## Results table: gap between filled and empty levels and defect formation energy of point defects in crystals that contain tin

Below are 10 point defects in crystals that contain tin with their gap between filled and empty levels and defect formation energy, as calculated using CP2K 2026.2 with optB88-vdW.

| crystal | crystal structure | defect | gap between filled and empty levels (eV) | defect formation energy (eV) |
|---|---|---|---|---|
| Hf2SiSnO8 | I-4m2 | Hf vacancy (8-fold site), cell of 23 atoms | 0.580 | 18.36 |
| Ge3Sn3N8 | P-6 | N vacancy (next to 2 Ge and 1 Sn), cell of 27 atoms | 0.000 | 1.39 |
| SnS2 | P6_3mc | S vacancy (site 2 of 2), cell of 23 atoms | 0.738 | 1.39 |
| GeSnSe2 | Pmc2_1 | Ge vacancy, cell of 31 atoms | 0.000 | 1.80 |
| SnTe | rock salt | Cu interstitial, cell of 33 atoms | 0.000 | 1.21 |
| PtSn3Se8 | P2/m | Se vacancy (site 3 of 4), cell of 23 atoms | 0.334 | 1.07 |
| PtSnS4 | P-3m1 | Pt vacancy, cell of 23 atoms | 0.199 | 3.97 |
| Si3Ge4Sn | Pmm2 | Sn-on-Ge antisite (next to 2 Si and 2 Sn), cell of 32 atoms | 0.101 | 0.46 |
| ZrSnS4 | P2/m | Sn vacancy, cell of 23 atoms | 0.209 | 3.07 |
| PtSnSe2S2 | P3m1 | Sn-on-S antisite (next to 3 Sn), cell of 24 atoms | 0.000 | 1.66 |

The highest defect formation energy in the table belongs to the Hf vacancy in Hf2SiSnO8 (18.36 eV), the lowest to the Sn-on-Ge antisite in Si3Ge4Sn (0.46 eV). In this set, knowing the defect formation energy of a crystal says little about its gap between filled and empty levels. Each defect is neutral, and its energy is given for atoms exchanged with the pure elements.